## Calculated surface energy and mean nearest-neighbour distance for films that contain cobalt

We calculated surface energy and mean nearest-neighbour distance for 10 films that contain cobalt. The method was SevenNet-l3i5 and the program was SevenNet 0.13.0. The results are collected in the table below.

```
crystal,crystal structure,film,surface energy (J/m²),mean nearest-neighbour distance (Å)
TiCoAuMo(110),P4mm,6.7 Å,1.592,2.5614
CoAuAs2(11-20),P-3m1,7.7 Å,0.801,2.4106
TiCoSi(100),Pnma,6.1 Å,2.249,2.3208
Al3CoNiCu(010),Amm2,6.1 Å,1.323,2.4551
Al4GaCo5(110),P4/mmm,8.0 Å,1.714,2.4244
CoCu2(001),I4/mmm,11.2 Å,1.311,2.4698
Fe3CoNiPd(010),Amm2,3.6 Å,1.598,2.3725
ZnCoTe2(10-10),P-3m1,7.3 Å,0.279,2.5891
CoNiB2(010),Amm2,8.6 Å,2.273,1.9403
CoIrSi2(010),Pmc2_1,6.2 Å,2.270,2.2757
```

For the mean nearest-neighbour distance, the two ends of the range are ZnCoTe2(10-10) and CoNiB2(010). ZnCoTe2(10-10) sits at the top with 2.5891 Å, and CoNiB2(010) sits at the bottom with 1.9403 Å. Sorting the rows by mean nearest-neighbour distance reveals a pattern. Crystals whose mean nearest-neighbour distance is larger tend to have a surface energy that is lower, though not in every case. The tendency does not hold everywhere. Take TiCoAuMo(110) and CoAuAs2(11-20). The mean nearest-neighbour distance of TiCoAuMo(110) is 2.5614 Å and that of CoAuAs2(11-20) is 2.4106 Å, so TiCoAuMo(110) has the larger mean nearest-neighbour distance. Even so, the surface energy of TiCoAuMo(110) is higher than that of CoAuAs2(11-20), 1.592 J/m² compared with 0.801 J/m². The mean nearest-neighbour distance alone does not fix the surface energy. CoAuAs2(11-20) and Al4GaCo5(110) have a similar mean nearest-neighbour distance, 2.4106 Å and 2.4244 Å, and still a clearly different surface energy, 0.801 J/m² and 1.714 J/m².